### Films with (001) faces: band gap, ionisation energy and electron affinity

The table lists the band gap, ionisation energy and electron affinity of 7 films with (001) faces. All values were calculated with vdW-DF-cx in SIESTA. The crystal structures had been relaxed with PBE before these calculations.

```
crystal         crystal structure                     film  band gap (eV)  ionisation energy (eV)  electron affinity (eV)
ZrO2(001)                       –   14 Å, O at the surface            2.9                   5.651                    2.71
Si2Ge(001)                   C2/m         19.2 Å, H-capped            0.8                   4.470                    3.71
Si(001)                   diamond         10.9 Å, H-capped            1.2                   5.056                    3.88
SiGeO4(001)                P2_1/c                    4.7 Å            4.1                   8.091                    4.00
Zr5S2O8(001)                    –   14 Å, S at the surface            2.1                   6.633                    4.58
Zr5Se2O8(001)                   –  14 Å, Se at the surface            1.6                   6.169                    4.60
ScAl2InO6(001)             P2_1/c                   10.3 Å            1.7                   6.985                    5.30
```

The band gap ranged from 0.8 eV for Si2Ge(001) to 4.1 eV for SiGeO4(001). A larger band gap tended to go with a higher ionisation energy in this table. ZrO2(001) and ScAl2InO6(001) did not fit this. The band gap of ZrO2(001) was larger (2.9 eV against 1.7 eV), but its ionisation energy, 5.651 eV, was lower than the 6.985 eV of ScAl2InO6(001).